# Formation energy and density of states near the Fermi level across crystals that contain tungsten

I ran PBEsol calculations in SIESTA for 14 crystals that contain tungsten. The table gives their formation energy and density of states near the Fermi level. Mean atomic mass needs no calculation here. The formula alone gives it.

| crystal | structure | formation energy (eV/atom) | DOS within 0.2 eV of the Fermi level (states/eV per atom) | mean atomic mass (u) |
|---|---|---|---|---|
| Al5CuWMo | P4/mmm | -0.18 | 0.12 | 59.78 |
| W2SiC | P-6m2 | -0.06 | 0.33 | 101.94 |
| HfW2CN2 | P-3m1 | -0.71 | 0.42 | 97.70 |
| WSi2 | P6/mmm | 0.24 | 0.42 | 80.00 |
| VW3CN3 | P3m1 | -0.69 | 0.43 | 82.06 |
| Al3WN2 | Imm2 | -0.38 | 0.44 | 48.80 |
| WSiC2 | P6_3mc | 0.32 | 0.46 | 58.99 |
| BaWSb2 | I4/mmm | -0.24 | 0.46 | 141.17 |
| TiAl2W | Pmmm | -0.22 | 0.52 | 71.42 |
| V3WAs4 | P-3m1 | -0.32 | 0.53 | 79.54 |
| TiWO4 | Cmmm | -2.67 | 0.58 | 49.28 |
| WGe | P2_13 | 0.10 | 0.61 | 128.24 |
| VWCN | I-4m2 | -0.52 | 0.64 | 65.20 |
| Ni4W | I4/m | -0.13 | 0.91 | 83.72 |

Ni4W has the highest density of states near the Fermi level in the table, at 0.91 states/eV per atom. Al5CuWMo has the lowest, at 0.12 states/eV per atom. I see no clear relation between density of states near the Fermi level and formation energy in this table. Averaged over the 3 crystals that contain aluminium, the density of states near the Fermi level is 0.36 states/eV per atom. For the rest it is 0.53 states/eV per atom.